Data set: volume per atom and density of states near the Fermi level of crystals of space group Amm2 that contain germanium

What follows is a table of volume per atom and density of states near the Fermi level for 14 crystals of space group Amm2 that contain germanium, computed with VASP at the PBE level.

```
crystal      volume per atom (Å³)  DOS within 0.2 eV of the Fermi level (states/eV per atom)
Si4GeC3                      12.8                                                       0.10
ZrGeS3O                      19.0                                                       0.24
Ta2SiGe3                     16.0                                                       0.29
GePb4C3                      22.7                                                       0.22
Si2Ge3C3                     14.7                                                       0.27
Ti2TaRu3Ge3                  15.4                                                       0.61
Ti3Pd2PtGe3                  15.9                                                       0.53
Pd5IrSi2Ge                   14.9                                                       0.38
TaMoSi2Ge2                   15.1                                                       0.29
NiPt2Ge2                     15.6                                                       0.43
NiPd5Si2Ge                   14.3                                                       0.22
Mn3Ru3Ge2                    13.4                                                       0.92
NbGeO3                       13.5                                                       0.37
SiGe4Sn3                     28.0                                                       0.09
```

The density of states near the Fermi level is highest for Mn3Ru3Ge2, with 0.92 states/eV per atom, and lowest for SiGe4Sn3, with 0.09 states/eV per atom. In this table, the density of states near the Fermi level and the volume per atom show no clear relation to each other. For the 7 crystals that contain silicon, the mean density of states near the Fermi level comes to 0.23 states/eV per atom, against 0.47 states/eV per atom for the other entries.